The table lists band gap and mean nearest-neighbour distance for 13 single layers that contain bromine. All values were calculated with PBEsol in GPAW.

| crystal | band gap (eV) | mean nearest-neighbour distance (Å) |
|---|---|---|
| HgGeBrCl5 | 2.20 | 2.371 |
| Cr2Br3Cl3 | 1.59 | 2.384 |
| NiBrCl | 0.72 | 2.414 |
| Mg2PBr | 0.74 | 2.491 |
| VAsBr | 0.00 | 2.495 |
| TaNbV2As4Br4 | 0.00 | 2.522 |
| CuBr2 | 0.00 | 2.543 |
| TiBr3 | 0.00 | 2.554 |
| ZnBr2 | 3.48 | 2.601 |
| ZrHfP2Br2 | 2.00 | 2.601 |
| PdBr2 | 0.00 | 2.608 |
| HgBr2 | 2.20 | 2.643 |
| CdBr2 | 3.32 | 2.767 |

The mean nearest-neighbour distance and the band gap of these crystals vary independently, as far as the table shows. Similar mean nearest-neighbour distances (2.601 Å for ZnBr2, 2.608 Å for PdBr2) do not bring similar band gaps here: 3.48 eV against 0.00 eV.